**Calculated outward shift of the neighbours and maximum shift of a host atom of oxygen vacancies in crystals that contain oxygen**

For 15 oxygen vacancies in crystals that contain oxygen I ran MACE-MPA-0 calculations in MACE. The table shows the resulting outward shift of the neighbours and maximum shift of a host atom.

| crystal | crystal structure | defect | mean outward shift of neighbours (Å) | max. shift of a host atom (Å) |
|---|---|---|---|---|
| Mg2Zn2CdO5 | R3m | O vacancy (next to 1 Mg and 3 Zn), cell of 29 atoms | -0.053 | 0.085 |
| Li2O | R-3m | O vacancy, +1.6% biaxial strain in the (111) plane, cell of 23 atoms | 0.126 | 0.126 |
| Re3MoO12 | P4/mmm | O vacancy (site 4 of 4), cell of 31 atoms | 0.050 | 0.149 |
| Sr2AlMoO6 | Fm-3m | O vacancy, cell of 39 atoms | 0.093 | 0.174 |
| TaInSi2O8 | I-4m2 | O vacancy (2-fold site), cell of 35 atoms | -0.160 | 0.177 |
| BiSbO4 | Cmmm | O vacancy (3-fold site), cell of 23 atoms | -0.148 | 0.185 |
| Ti3NbO8 | Pmm2 | O vacancy (site 5 of 6), cell of 23 atoms | 0.006 | 0.225 |
| Si2N2O | Cmc2_1 | O vacancy, cell of 29 atoms | -0.234 | 0.246 |
| La2LuScO6 | Pm | O vacancy (site 4 of 6), cell of 29 atoms | 0.160 | 0.275 |
| ScZnInO4 | Imma | O vacancy (next to 2 In, 1 Sc and 1 Zn), cell of 27 atoms | 0.043 | 0.357 |
| HfSiO4 | Cmmm | O vacancy (next to 1 Hf and 2 Si), cell of 23 atoms | 0.307 | 0.473 |
| WMoO6 | P4cc | O vacancy (next to 1 W), cell of 31 atoms | 0.474 | 0.474 |
| BPO4 | I-4 | O vacancy, cell of 29 atoms | -0.238 | 0.553 |
| Ga2CdO4 | spinel | O vacancy, cell of 27 atoms | -0.081 | 0.587 |
| BaZr2PbO6 | Amm2 | O vacancy (site 4 of 4), cell of 29 atoms | 0.218 | 0.953 |

The O vacancy in WMoO6 has the largest outward shift of the neighbours in the table at 0.474 Å, and the O vacancy in BPO4 has the smallest outward shift of the neighbours at -0.238 Å. I can't see any clear relation between the maximum shift of a host atom and the outward shift of the neighbours in this table.